This table holds calculated electron affinity and band gap for 16 films with (110) faces. The calculations were done in VASP 6.6.1 at the PBEsol level.

```
crystal,crystal structure,film,electron affinity (eV),band gap (eV)
In5Sb3P2(110),–,"12 Å, P at the surface",4.4,0.31
InN(110),zinc blende,8.8 Å,4.8,0.46
Ga5As3P2(110),–,"10 Å, P at the surface",4.4,0.72
AgInTe2(110),I-42d,6.8 Å,4.4,0.80
Si(110),diamond,"11.5 Å, H-capped",3.8,0.84
YScInN3(110),I4mm,7.0 Å,2.9,0.86
Ga2AsP(110),–,"8 Å, As at the surface",4.1,0.90
GeSn(110),zinc blende,"6.5 Å, H-capped",3.7,0.90
Sc2GaN3(110),I4/mmm,4.4 Å,2.6,1.19
GaN(110),zinc blende,4.9 Å,4.3,1.29
ZnTe(110),zinc blende,19.3 Å,3.6,1.52
NaAgO(110),I4/mmm,6.6 Å,2.4,1.55
TaNO(110),P2_1/c,7.0 Å,3.7,1.72
BN(110),zinc blende,7.6 Å,4.3,2.35
YbH2(110),Pnma,4.4 Å,1.5,2.92
LiI(110),rock salt,10.5 Å,2.1,3.58
```

On the whole, a larger band gap goes together with a smaller electron affinity in this table. The tendency does not hold for BN(110) and YScInN3(110). With 2.35 eV against 0.86 eV, BN(110) has the larger band gap, but with 4.3 eV against 2.9 eV, its electron affinity is larger.

TaNO(110) and Sc2GaN3(110) form a further exception. Of the two, TaNO(110) has the larger band gap, 1.72 eV versus 1.19 eV for Sc2GaN3(110). Its electron affinity, however, is larger: 3.7 eV for TaNO(110) and 2.6 eV for Sc2GaN3(110). No crystal in the table exceeds the electron affinity of InN(110), which is 4.8 eV, and none falls below that of YbH2(110), which is 1.5 eV. The 3 crystals that contain phosphorus have a mean electron affinity of 4.3 eV. For the others, the mean is 3.4 eV.